**Computed formation energy and volume per atom for a set of crystals that contain aluminium**

This table shows the formation energy and volume per atom of 9 crystals that contain aluminium. None of the values is measured: all were calculated in the unnamed code with r2SCAN+D4.

```
crystal       structure  formation energy (eV/atom)  volume per atom (Å³)
Zn2AlGa2InO8       C2/m                       -2.18                 10.59
AlCuO2             R-3m                       -2.05                  9.14
Al2In3N5          I-4m2                       -0.68                 13.21
Al3Tl3TeSe5          Cm                       -0.55                 29.10
Al2Ga3As4P          R3m                       -0.52                 22.05
Al5Ga3As4P4          Cm                       -0.34                 21.90
Al5Ga3As4N4          Cm                       -0.31                 16.46
Al4BiSbAs2          R3m                       -0.30                 26.39
AlSb2AsP2          P3m1                       -0.04                 28.92
```

Crystals with a higher formation energy tend to have a larger volume per atom as well. We should not read too much into this tendency. For Al5Ga3As4N4 the formation energy is -0.31 eV/atom and for Al3Tl3TeSe5 it is -0.55 eV/atom, so Al5Ga3As4N4 has the higher formation energy. Its volume per atom, however, is smaller, at 16.46 Å³ against 29.10 Å³.

The mean volume per atom is 23.14 Å³ for the 5 crystals that contain arsenic, and 15.51 Å³ for those that do not. The volume per atom ranges from 9.14 Å³ for AlCuO2 to 29.10 Å³ for Al3Tl3TeSe5.